# Crystals of the NiAs type that contain nitrogen: mean nearest-neighbour distance, density and lattice parameter c

For 7 crystals of the NiAs type that contain nitrogen, I calculated the mean nearest-neighbour distance, density and lattice parameter c with PET-MAD-S 1.6, using UPET 0.3.1. The values are collected below. Note that the mean atomic mass column comes from the chemical formula, not from the calculations.

```
crystal	mean atomic mass (u)	mean nearest-neighbour distance (Å)	density (g/cm³)	c (Å)
AlN	20	2.0322	4.06	4.8558
YN	51	2.4691	5.70	5.9813
VN	32	2.0585	6.26	5.1931
GaN	42	2.1299	7.20	5.0404
InN	64	2.3496	8.27	5.6457
TcN	56	2.1465	9.65	5.5969
WN	99	2.1818	16.38	5.7871
```

Of the crystals listed, WN has the highest density, at 16.38 g/cm³, while AlN has the lowest, at 4.06 g/cm³. The density and the mean atomic mass broadly rise together. Crystals with a higher density mostly also have a higher mean atomic mass. This does not hold for VN and YN. Although the density of VN is higher (6.26 g/cm³ compared with 5.70 g/cm³), its mean atomic mass is lower (32 u compared with 51 u). Since density is the mean atomic mass divided by the volume per atom, YN can be less dense than VN while having heavier atoms. This is the case here because each atom of YN occupies more volume, 14.997 Å³ compared with 8.608 Å³. Going down the group in the series AlN 4.06 g/cm³, GaN 7.20 g/cm³, InN 8.27 g/cm³, the density increases at every step.